### Crystals of space group Cm: density, mean nearest-neighbour distance and band gap

Each row holds one of 8 crystals of space group Cm, with its density, mean nearest-neighbour distance and band gap as calculated by LDA in VASP 6.6.1.

| crystal | density (g/cm³) | mean nearest-neighbour distance (Å) | band gap (eV) |
|---|---|---|---|
| ScAlN2 | 3.70 | 1.9799 | 1.2 |
| Al2Cd3SiO8 | 5.93 | 1.8940 | 1.1 |
| Al2Ga2AsN3 | 4.93 | 1.9938 | 0.0 |
| AlGaB3P3N2 | 3.53 | 1.7673 | 0.0 |
| Cs2Zn2Sb2SeS5 | 4.60 | 2.5535 | 0.8 |
| SiSnPbC | 7.08 | 2.2376 | 0.0 |
| Sc2GaPO7 | 3.90 | 1.7191 | 4.5 |
| Ru5Mo | 12.38 | 2.6238 | 0.0 |

Crystals with a higher density mostly have a larger mean nearest-neighbour distance as well. Al2Cd3SiO8 breaks the pattern relative to Cs2Zn2Sb2SeS5. Its density is higher (5.93 g/cm³ against 4.60 g/cm³), while its mean nearest-neighbour distance is smaller (1.8940 Å against 2.5535 Å). The mean density is 4.05 g/cm³ among the 3 crystals that contain nitrogen and 6.78 g/cm³ among the others. LDA usually gives volumes slightly smaller than measured ones, and so densities slightly too high. These results describe crystals that may or may not be made in practice, and some of them exist only on paper.